## Calculated distance to the site's neighbours and change in volume per atom for point defects in crystals that contain carbon

We consider 12 point defects in crystals that contain carbon. Their distance to the site's neighbours and change in volume per atom were calculated with MACE at the MACE-MPA-0 level and are listed below.

```
crystal  crystal structure                      defect  mean distance to neighbours (Å)  change in volume (%)
NbAlWC              P6_3mc  Pb-doped, cell of 32 atoms                             2.99                   1.8
La3InC               Pm-3m                       25% S                             2.79                   5.0
In2CS                  R3m                      25% As                             2.59                   7.1
Si3Ge2C               P3m1                    5.56% Sb                             2.53                   2.0
Hf4CN3                Cmmm                     16.7% B                             2.30                   2.2
Si5GeC4                 Cm  As-doped, cell of 30 atoms                             2.30                   4.8
Ta2VC3              I4/mmm                      25% Nb                             2.22                   0.4
Ge3C                 P-4m2                    8.33% Ga                             2.13                   0.1
TiMoC                 P3m1   N-doped, cell of 27 atoms                             2.11                  -0.3
Ge5C3                P-43m                     16.7% N                             2.10                   1.0
Cr2AlC            P6_3/mmc                     6.25% V                             2.01                   0.6
Si4SnC5                R3m  Ge-doped, cell of 70 atoms                             2.00                   0.4
```

Pb-doped NbAlWC shows the largest distance to the site's neighbours in the table (2.99 Å), while the smallest belongs to Ge-doped Si4SnC5 (2.00 Å). As the change in volume per atom increases, the distance to the site's neighbours mostly increases too. An exception is As-doped Si5GeC4. Its change in volume per atom of 4.8 % exceeds the 1.8 % of Pb-doped NbAlWC, but its distance to the site's neighbours, 2.30 Å, is smaller than that of Pb-doped NbAlWC, 2.99 Å. The tendency is also not followed by Cr2AlC with 6.25% V and Ge3C with 8.33% Ga. In this pair it is Cr2AlC with 6.25% V that has the larger change in volume per atom, at 0.6 % compared with 0.1 % for Ge3C with 8.33% Ga. Its distance to the site's neighbours, however, is smaller, amounting to 2.01 Å as against 2.13 Å.